# Point defects in crystals that contain tellurium and their calculated maximum shift of a host atom and defect formation energy

The table lists the maximum shift of a host atom and defect formation energy of 7 point defects in crystals that contain tellurium. All values were calculated with PET-OMat-S+D3(BJ) in UPET.

| crystal | crystal structure | defect | max. shift of a host atom (Å) | defect formation energy (eV) |
|---|---|---|---|---|
| Bi4Te3S3 | R3m | Te-on-Bi antisite (site 3 of 4), cell of 30 atoms | 0.263 | 1.55 |
| WMoTeSe3 | P3m1 | Se vacancy (site 2 of 3), cell of 23 atoms | 0.054 | 3.58 |
| Ga2TeSe | P-6m2 | Ga-on-Se antisite, cell of 32 atoms | 0.125 | 2.46 |
| Bi5SbTe8Se | Cm | Se-on-Te antisite (site 6 of 8), cell of 30 atoms | 0.055 | -0.19 |
| BiSb3Te3Se3 | R3m | Bi-on-Sb antisite (site 2 of 3), cell of 30 atoms | 0.097 | -0.33 |
| Sb2Te2Se | P1 | Se-on-Sb antisite (site 1 of 4), cell of 30 atoms | 0.314 | 1.14 |
| CdHg3Te4 | P-43m | Hg vacancy, cell of 31 atoms | 0.399 | 1.22 |

No systematic trend links the maximum shift of a host atom to the defect formation energy in this set. At 3.58 eV, the defect formation energy of the Se vacancy in WMoTeSe3 is the highest in the set. At -0.33 eV, that of the Bi-on-Sb antisite in BiSb3Te3Se3 is the lowest. All defects considered here carry no charge. Atoms are exchanged with the pure elements in computing their energies.